Calculated Young's modulus, Poisson's ratio and transverse speed of sound for crystals of four elements

Using VASP and PBE, we determined the Young's modulus, Poisson's ratio and transverse speed of sound of 7 crystals of four elements. The table summarizes these results.

| crystal | structure | Young's modulus (GPa) | Poisson's ratio | transverse speed of sound (km/s) |
|---|---|---|---|---|
| Zn3Si2GeN6 | P31m | 216.75 | 0.271 | 4.100 |
| ZnCdSn2O6 | Cm | 135.15 | 0.276 | 2.922 |
| Li2PbAsN | P4/mmm | 75.50 | 0.291 | 2.160 |
| Zn4TeSeS2 | P-4m2 | 72.53 | 0.292 | 2.428 |
| YAl2GaO6 | R3 | 211.59 | 0.299 | 4.053 |
| Na3Li4AgS4 | P-43m | 34.13 | 0.346 | 2.310 |
| Li2TaNbO6 | Amm2 | 57.43 | 0.361 | 2.181 |

Crystals with a higher Young's modulus mostly showed a lower Poisson's ratio. One deviation concerned YAl2GaO6 and Li2PbAsN. Although YAl2GaO6 had the higher Young's modulus, with 211.59 GPa against 75.50 GPa, its Poisson's ratio (0.299) was higher than that of Li2PbAsN (0.291). Averaged over the 3 crystals that contain lithium, the Young's modulus was 55.69 GPa. The remaining crystals averaged 159.00 GPa. Of the crystals listed, Zn3Si2GeN6 had the highest Young's modulus (216.75 GPa) and Na3Li4AgS4 the lowest (34.13 GPa).

These results did not indicate whether all listed crystals are accessible in practice, and some of them have been described only on paper.